### Table of bulk modulus and shear modulus for crystals that contain tungsten

UPET 0.3.1 was used with PET-MAD-S 1.6+D3(BJ) to calculate the bulk modulus and shear modulus of the 17 crystals that contain tungsten tabulated below.

```
crystal       structure  bulk modulus (GPa)  shear modulus (GPa)
Cu2WSe2S2          Cmm2                  27                15.87
W2Mo2Te5S3           Pm                  35                23.73
W3MoTe4Se4         Pmm2                  36                22.85
WMoTe2Se2        Pmn2_1                  40                24.82
W2Mo2TeSe7         P3m1                  41                27.03
W2TeSe3          P2_1/m                  42                28.08
W2TeSe3            C2/m                  42                22.69
WMoTeSe3         Pmc2_1                  44                32.38
W2TeSe3           P-6m2                  45                28.53
WMoSe3S              Pm                  48                34.51
W2MoSe2S4            Cm                  54                36.06
AlInAg2W4O16         P2                 111                38.14
W3MoS2O6             Cm                 114                53.00
Mg3WO6              R-3                 146                72.63
W2MoSiGe5            C2                 183               130.25
W2MoSi4Ge2           C2                 193               150.11
Al3Ga3WO12           R3                 228               103.68
```

On the whole, shear modulus and bulk modulus rise together: where the shear modulus is higher, the bulk modulus tends to be higher as well. WMoTe2Se2 and W2TeSe3 (C2/m) go against this tendency. The shear modulus of WMoTe2Se2 is higher (24.82 GPa compared with 22.69 GPa), but its bulk modulus, at 40 GPa, is lower than the 42 GPa of W2TeSe3 (C2/m). Across the set, shear modulus ranges from 15.87 GPa for Cu2WSe2S2 to 150.11 GPa for W2MoSi4Ge2. Not every crystal in this data set has necessarily been made. The calculations do not settle that question, and some entries are purely theoretical.